For 14 crystals of space group Imm2, the volume per atom, formation energy, band gap on the k-point mesh and net spin moment per atom were calculated with PBE+U using VASP 6.6.1 and are given below. Zero stands for any gap under 0.1 eV.

```
crystal       volume per atom (Å³)  formation energy (eV/atom)  gap on the k-point mesh (eV)  net moment per atom (μB)
Cs2Mn2Sb2O7                   23.1                       -1.81                           0.0                     0.615
La3EuAl14Pt2                  20.9                       -0.60                           0.0                     0.353
RbHfNiO4                      20.2                       -2.31                           1.9                     0.000
CsVGaO4                       19.9                       -2.31                           1.6                     0.000
In2FeNiF7                     15.7                       -2.31                           1.5                     0.273
NaMn2TlF7                     15.2                       -2.76                           0.6                     0.818
Fe2Pb4Bi2O13                  14.8                       -1.40                           0.0                     0.386
Ni2W2Pb4O13                   13.8                       -1.65                           0.0                     0.250
GdTiFe11                      13.1                       -0.07                           0.0                     1.096
Li2CrFeF7                     12.8                       -2.93                           2.7                     0.091
EuTiCo11                      12.7                       -0.02                           0.0                     0.658
Mn4O3F5                       12.1                       -2.49                           0.0                     1.417
Nb2VFeO8                      11.6                       -2.65                           1.4                     0.250
VZnFe4O8                      11.2                       -1.79                           0.6                     0.071
```

For the 3 crystals that contain manganese, the mean net spin moment per atom amounts to 0.950 μB. For all others it is 0.312 μB. A larger net spin moment per atom is in general accompanied by a smaller band gap on the k-point mesh. An exception is formed by NaMn2TlF7 and Ni2W2Pb4O13: NaMn2TlF7 has the larger net spin moment per atom (0.818 μB against 0.250 μB), yet its band gap on the k-point mesh is larger (0.6 eV against 0.0 eV).